Calculation setup: vdW-DF-cx, code SIESTA 5.4.2. The table gives band gaps for 10 crystals of space group Pnma. The input structures are PBEsol-relaxed. Mean atomic mass is fixed by composition and is listed for reference, not as a result.

```
crystal  mean atomic mass (u)  band gap (eV)
PtSi                    111.6          0.000
La2Se2O                  90.4          1.698
La2S2O                   71.6          1.968
FeAs                     65.4          0.000
Ba2SnO4                  65.3          3.036
Ba2GeO4                  58.8          4.351
CuAsS                    56.8          0.000
Ba2SiO4                  52.4          4.954
CoB                      34.9          0.000
FeB                      33.3          0.000
```

For Ba2SiO4 4.954 eV, Ba2GeO4 4.351 eV, Ba2SnO4 3.036 eV, where one element moves down its group, each step gives a smaller value of band gap. Sorted by mean atomic mass, the band gap values are scattered without a clear pattern. With mean atomic mass at 65.4 u and 65.3 u, FeAs and Ba2SnO4 are almost equal there, yet their band gap differs: 0.000 eV against 3.036 eV.